# Densities for a set of crystals of four elements

For this report I calculated the densities of 17 crystals of four elements, using LDA in SIESTA 5.4.2, and the results are gathered in the table below. It should be said that the mean atomic mass is taken from the formula and is not an output of the calculations.

| crystal | density (g/cm³) | mean atomic mass (u) |
|---|---|---|
| ZrHfTiTe6 (R3) | 7.370 | 120 |
| InP2BrO4 (P4/mmm) | 5.338 | 40 |
| BaZr2PbO6 (P4/mmm) | 7.298 | 62 |
| MgZn3Se2S2 (Cm) | 4.295 | 55 |
| ZrTaAlC (P-3m1) | 8.512 | 78 |
| Al2GaInN4 (P2/m) | 6.399 | 37 |
| Al6Cu4IrRu (P2/m) | 7.197 | 59 |
| BaSiSO6 (F-43m) | 5.175 | 33 |
| GaIn4As4P (Imm2) | 5.457 | 86 |
| Pb4Te2SeS (P4/mmm) | 8.237 | 149 |
| GaIn4Sb3As2 (R3m) | 5.716 | 104 |
| Al3InB2N6 (Cm) | 3.658 | 25 |
| Bi2Sb4Te7Se2 (C2/m) | 7.025 | 130 |
| InBi2SbTe6 (R3m) | 7.400 | 142 |
| Zr3Ta3Ge2C4 (P3m1) | 8.287 | 84 |
| ScAl2GaN4 (R3m) | 5.098 | 28 |
| GaInCu2Se4 (I-4) | 5.803 | 78 |

The data suggest that the density tends to increase with the mean atomic mass, even if not every crystal follows this. Bi2Sb4Te7Se2 and ZrTaAlC are a case where the tendency fails, since Bi2Sb4Te7Se2 has the higher mean atomic mass (130 u compared with 78 u) but a density that is lower (7.025 g/cm³ compared with 8.512 g/cm³). It may seem surprising that Bi2Sb4Te7Se2 is less dense than ZrTaAlC when its atoms are heavier. The explanation is that they take up more room, 30.825 Å³ per atom compared with 15.176 Å³, and since density is mean atomic mass over volume per atom, this is enough to give Bi2Sb4Te7Se2 the lower density. Likewise, GaIn4As4P has a higher mean atomic mass than Al6Cu4IrRu (86 u and 59 u respectively), but the density of GaIn4As4P is lower, with 5.457 g/cm³ against 7.197 g/cm³. The volume per atom of GaIn4As4P is 26.157 Å³, whereas that of Al6Cu4IrRu is 13.640 Å³. This is why GaIn4As4P is less dense even though its atoms are heavier, as density is simply the mean atomic mass divided by the volume per atom. Looking at the density, the two ends of the range are ZrTaAlC at 8.512 g/cm³ and Al3InB2N6 at 3.658 g/cm³. It is worth bearing in mind that volumes from LDA tend to be slightly smaller than measured, which makes the densities slightly too high.